### Density of states near the Fermi level, formation energy and mean nearest-neighbour distance of crystals of space group Imm2: calculated values

Below, 6 crystals of space group Imm2 are listed together with their density of states near the Fermi level, formation energy and mean nearest-neighbour distance, which were obtained from PBE calculations in SIESTA 5.4.2. The mean atomic mass is included for reference and follows from the formula rather than from the calculations.

| crystal | DOS within 0.2 eV of the Fermi level (states/eV per atom) | formation energy (eV/atom) | mean nearest-neighbour distance (Å) | mean atomic mass (u) |
|---|---|---|---|---|
| TiNbWN3 | 0.50 | −1.103 | 2.13 | 61.1 |
| Ti2MoCN2 | 0.42 | −1.204 | 2.12 | 38.6 |
| Zr3SiO4 | 0.39 | −2.149 | 2.25 | 45.7 |
| Ti2NbCN2 | 0.38 | −1.453 | 2.13 | 38.1 |
| Si4Ge3Pb3 | 0.21 | 0.267 | 2.56 | 95.2 |
| Si5C | 0.06 | 0.133 | 2.08 | 25.4 |

The mean nearest-neighbour distance ranges from 2.08 Å for Si5C to 2.56 Å for Si4Ge3Pb3. Where the mean atomic mass is higher, the mean nearest-neighbour distance is mostly larger too. Against the trend, a higher mean atomic mass is found for TiNbWN3 than for Zr3SiO4 (61.1 u and 45.7 u), whereas the mean nearest-neighbour distance of TiNbWN3 is smaller: 2.13 Å, compared with 2.25 Å.